The table below lists the band gap, volume per atom and density of 15 crystals that contain zinc, as they were calculated with vdW-DF3-opt1 in Quantum ESPRESSO. The column with the mean atomic mass did not come from the calculations but from the formulas.

\begin{tabular}{lrrrrr}
\hline
crystal & structure & band gap (eV) & volume per atom (Å³) & mean atomic mass (u) & density (g/cm³) \\
\hline
ZnHgSe2 & Cm & 0.0 & 25.4 & 106 & 6.94 \\
ZnHg3S4 & P-43m & 0.0 & 24.0 & 99 & 6.87 \\
ZrZnN2 & P3m1 & 2.1 & 12.2 & 46 & 6.30 \\
ZnSe & P6\_222 & 0.5 & 20.3 & 72 & 5.90 \\
ZnTe & wurtzite & 1.2 & 28.2 & 96 & 5.69 \\
Cu2ZnSnSe4 & I-4 & 0.0 & 22.9 & 78 & 5.67 \\
ZnSe & wurtzite & 1.3 & 22.2 & 72 & 5.40 \\
ZnInCdCuS4 & I-4 & 0.4 & 21.4 & 61 & 4.70 \\
ZnCd3S4 & P-43m & 1.1 & 23.5 & 66 & 4.69 \\
ZnAlNO & Pmc2\_1 & 1.9 & 11.1 & 31 & 4.57 \\
Zn2InCuS4 & I-42m & 0.7 & 20.1 & 55 & 4.52 \\
BaZnO2 & R-3m & 2.4 & 21.7 & 59 & 4.49 \\
ZnS & P6\_3mc & 2.0 & 19.3 & 49 & 4.19 \\
SrZnO2 & R-3m & 2.4 & 18.4 & 46 & 4.17 \\
Mg3ZnS4 & P-43m & 2.9 & 21.7 & 33 & 2.55 \\
\hline
\end{tabular}

- Where the volume per atom was larger, the mean atomic mass was mostly higher too.
- One exception was Mg3ZnS4: its volume per atom was larger than that of Zn2InCuS4 (21.7 Å³ against 20.1 Å³), yet its mean atomic mass, 33 u, was lower than the 55 u of Zn2InCuS4.
- Crystals that contain oxygen, of which there were 3, had a mean volume per atom of 17.1 Å³, compared with 21.8 Å³ for all others.
- The volume per atom ranged from 11.1 Å³ for ZnAlNO to 28.2 Å³ for ZnTe.